### Calculated maximum shift of a host atom and density of states near the Fermi level of point defects in crystals that contain molybdenum

Here 12 point defects in crystals that contain molybdenum are set out with their maximum shift of a host atom and density of states near the Fermi level. None of these figures is measured: each was computed with r2SCAN in VASP.

```
crystal     crystal structure                                                             defect  max. shift of a host atom (Å)  DOS within 0.4 eV of the Fermi level (states/eV per atom)
Al5Mo                  P6_322                                Al-on-Mo antisite, cell of 48 atoms                           0.08                                                      0.265
W3MoSi6Ge2                 Pm          Si vacancy (next to 1 Mo, 5 Si and 4 W), cell of 23 atoms                           0.14                                                      0.355
Nb3MoCN2                 I4mm                                  N-on-C antisite, cell of 35 atoms                           0.25                                                      0.432
TaWMo2Si8                Pmmm  Ta-on-Si antisite (next to 4 Mo, 5 Si and 1 Ta), cell of 24 atoms                           0.05                                                      0.212
WMoN                    I-4m2                                       Mo vacancy, cell of 29 atoms                           0.19                                                      0.474
W2MoSi5Ge                  Cm         Mo-on-W antisite (next to 3 Ge and 7 Si), cell of 27 atoms                           0.01                                                      0.110
GaMo2C               P6_3/mmc                                       Ga vacancy, cell of 31 atoms                           0.04                                                      0.535
Ti3Al8Mo                 Amm2                         Ti vacancy (site 3 of 3), cell of 35 atoms                           0.08                                                      0.446
Zr3MoC4                  R-3m                  Mo-on-Zr antisite (site 1 of 2), cell of 32 atoms                           0.25                                                      0.257
ReMo3                  P4/mmm               Mo vacancy (next to 4 Mo and 4 Re), cell of 31 atoms                           0.05                                                      0.717
ZrMoN2                  P-6m2                                       Mo vacancy, cell of 31 atoms                           0.39                                                      0.407
Nb2MoSi6                 C222                                       Mo vacancy, cell of 35 atoms                           0.13                                                      0.314
```

Setting the maximum shift of a host atom against the density of states near the Fermi level, we find no consistent pattern in these crystals.